The densities of states near the Fermi level of crystals of two elements

Here the calculated densities of states near the Fermi level are shown for 10 crystals of two elements. The values come from LDA calculations carried out in VASP. Before these calculations, the structures had been relaxed with a different method, PBEsol. No calculation is involved in the mean atomic mass, which is obtained from the formula.

```
crystal,structure,DOS within 0.2 eV of the Fermi level (states/eV per atom),mean atomic mass (u)
CaSb2,Cmcm,0.30,94.53
Pd4Se,P-42_1c,0.46,100.93
Ti2C,R-3m,0.61,35.91
VP,NiAs type,0.62,40.96
AlCo,P2_13,0.80,42.96
ReMo2,Fmmm,0.89,126.04
IrRu,C2/m,0.90,146.64
MnW,Cmm2,1.15,119.39
CsBa,C2/m,1.45,135.12
PdPt4,C2/m,1.82,177.35
```

Across most of the table, the crystals with a higher density of states near the Fermi level are also the ones with a higher mean atomic mass. This does not hold for Ti2C and CaSb2. Although Ti2C has the higher density of states near the Fermi level of the two (0.61 states/eV per atom against 0.30 states/eV per atom), its mean atomic mass is lower, at 35.91 u against 94.53 u. The two ends of the density of states near the Fermi level column are PdPt4, whose value of 1.82 states/eV per atom is the highest, and CaSb2, whose value of 0.30 states/eV per atom is the lowest.